For 14 crystals of space group P1 that contain oxygen, the table gives the net spin moments per atom as obtained from r2SCAN calculations carried out with VASP. The crystal structures used here had been relaxed beforehand with PBE+U. No calculation enters the mean atomic mass. It follows from the formula of each crystal.

```
crystal       net moment per atom (μB)  mean atomic mass (u)
Y4Mn9O17                         0.167                    37
MnW2O6                           0.704                    58
Sr5V4NiO14                       0.250                    39
KV8O13                           0.044                    30
K2V2In2O7                        0.308                    40
VMn5Cr6O16                       0.214                    32
Li3Mn2CoO6                       0.000                    24
Ti2ZnCoO6                        0.300                    32
Cr8Fe3NiO16                      0.357                    32
Ti2V2Bi2O11                      0.117                    47
CaCr2Ni2O8                       0.462                    30
BaCo2Ge2O8                       0.615                    41
V2Pb2O6F                         0.000                    57
Cr2Ge4Pb3O14                     0.261                    54
```

In mean atomic mass, MnW2O6 and V2Pb2O6F hardly differ (58 u against 57 u). In net spin moment per atom, however, they are well apart, at 0.704 μB and 0.000 μB. If the crystals are sorted by mean atomic mass, their net spin moment per atom shows no clear pattern. Averaged over the 6 crystals that contain vanadium, the net spin moment per atom is 0.155 μB. For the remaining crystals the mean is 0.358 μB.